For 15 crystals that contain lithium, the volume per atom and density of states near the Fermi level were calculated with r2SCAN+SOC in the unnamed plane-wave code, and the results are collected in the table.

```
crystal     structure  volume per atom (Å³)  DOS within 0.2 eV of the Fermi level (states/eV per atom)
LiZnAuSn        F-43m                17.339                                                      0.219
LiIn2BiSe2      I-4m2                30.141                                                      0.025
Li2HgBi         F-43m                22.856                                                      0.654
CaLiGa          P-6m2                23.290                                                      0.740
Li2BC2         I4/mmm                 9.750                                                      0.263
LiOsO3           R-3c                 9.803                                                      0.442
LiScAuSn        F-43m                18.392                                                      0.502
LiPt8          I4/mmm                14.820                                                      0.944
LiPt7           Fm-3m                14.801                                                      1.096
CaLiPb          P-6m2                25.546                                                      0.339
Li2AuBi         F-43m                19.135                                                      0.076
CaLiSn          P-6m2                25.011                                                      0.361
LiInAuSn        F-43m                20.300                                                      0.420
Li2AuP       P6_3/mmc                15.191                                                      0.077
LiHf2          I4/mmm                20.740                                                      0.527
```

The volume per atom ranges from 9.750 Å³ for Li2BC2 to 30.141 Å³ for LiIn2BiSe2. No consistent pattern links the volume per atom to the density of states near the Fermi level in these data. Taking the 3 crystals that contain calcium as a group, their mean volume per atom is 24.616 Å³. The remaining crystals average 17.772 Å³.